The table lists the Drude plasma energy and product of resistivity and mean free path of 11 crystals of two elements, calculated with LDA (VWN) in FLEUR. The structures used here come from an earlier relaxation with PBE. Of the listed quantities, the mean atomic mass is the one that does not depend on the calculations, since the formula determines it.

| crystal | structure | Drude plasma energy (eV) | mean atomic mass (u) | resistivity × mean free path (×10⁻¹⁶ Ω m²) |
|---|---|---|---|---|
| NbV | CsCl type | 8.2 | 71.92 | 3.689 |
| MgAu | CsCl type | 8.7 | 110.64 | 8.862 |
| AlIr | CsCl type | 4.4 | 109.60 | 22.409 |
| InRh | CsCl type | 4.8 | 108.86 | 12.097 |
| MgAg | CsCl type | 8.4 | 66.09 | 9.284 |
| IrRu | P4/mmm | 9.7 | 146.64 | 3.990 |
| RhRu | P4/mmm | 9.3 | 101.99 | 3.810 |
| InSb | CsCl type | 9.2 | 118.29 | 7.233 |
| AlRu | CsCl type | 7.7 | 64.03 | 5.628 |
| MoC | WC type | 4.2 | 53.98 | 16.460 |
| MgPd | CsCl type | 7.6 | 65.36 | 8.063 |

On the whole, the product of resistivity and mean free path and the Drude plasma energy move in opposite directions: where the product of resistivity and mean free path is larger, the Drude plasma energy is mostly lower. Compare MgAu with AlRu: the product of resistivity and mean free path is larger for MgAu (8.862 ×10⁻¹⁶ Ω m²) than for AlRu (5.628 ×10⁻¹⁶ Ω m²), while the Drude plasma energy of MgAu (8.7 eV) is higher than that of AlRu (7.7 eV). This is an exception to the tendency.

With 9.7 eV, the Drude plasma energy of IrRu is the highest in the table. The Drude plasma energy of MoC, 4.2 eV, is the lowest. Averaged over the 3 crystals that contain ruthenium, the Drude plasma energy comes to 8.9 eV, compared with 6.9 eV for the rest.